**Density of states near the Fermi level and outward shift of the neighbours of copper vacancies**

The table below lists the density of states near the Fermi level and outward shift of the neighbours of 13 copper vacancies. All values were calculated with PBEsol in the unnamed plane-wave code.

\begin{tabular}{lrrrr}
\hline
crystal & crystal structure & defect & DOS within 0.4 eV of the Fermi level (states/eV per atom) & mean outward shift of neighbours (Å) \\
\hline
Al6Cu5Ir & Pmmm & Cu vacancy (next to 8 Al), cell of 23 atoms & 0.24 & -0.08 \\
Cr2CuS4 & spinel & Cu vacancy, cell of 27 atoms & 0.42 & -0.08 \\
CuSn & NiAs type & Cu vacancy, cell of 31 atoms & 0.31 & -0.07 \\
Cu2AuSn3 & C2/m & Cu vacancy (site 1 of 3), cell of 23 atoms & 0.36 & -0.06 \\
Al5Cu & P-3m1 & Cu vacancy, cell of 47 atoms & 0.37 & -0.04 \\
Al3Cu & C2/m & Cu vacancy, cell of 47 atoms & 0.35 & -0.01 \\
Al2Cu & Cmcm & Cu vacancy, cell of 35 atoms & 0.34 & 0.00 \\
YCu2 & Imma & Cu vacancy, cell of 23 atoms & 0.64 & 0.00 \\
Ni2CuAg3Sn2 & Amm2 & Cu vacancy, cell of 31 atoms & 0.51 & 0.02 \\
BaCuAs & P6\_3/mmc & Cu vacancy, cell of 23 atoms & 0.24 & 0.07 \\
CaCuO2 & P4/mmm & Cu vacancy, cell of 31 atoms & 0.21 & 0.11 \\
In2CuO4 & spinel & Cu vacancy, cell of 27 atoms & 0.58 & 0.16 \\
Ba2Cu3O5 & Cmmm & Cu vacancy (site 2 of 2), cell of 49 atoms & 0.32 & 0.21 \\
\hline
\end{tabular}

Within this set of crystals, density of states near the Fermi level and outward shift of the neighbours showed no clear connection. The mean outward shift of the neighbours was 0.16 Å for the 3 crystals that contain oxygen and -0.03 Å for the remaining ones.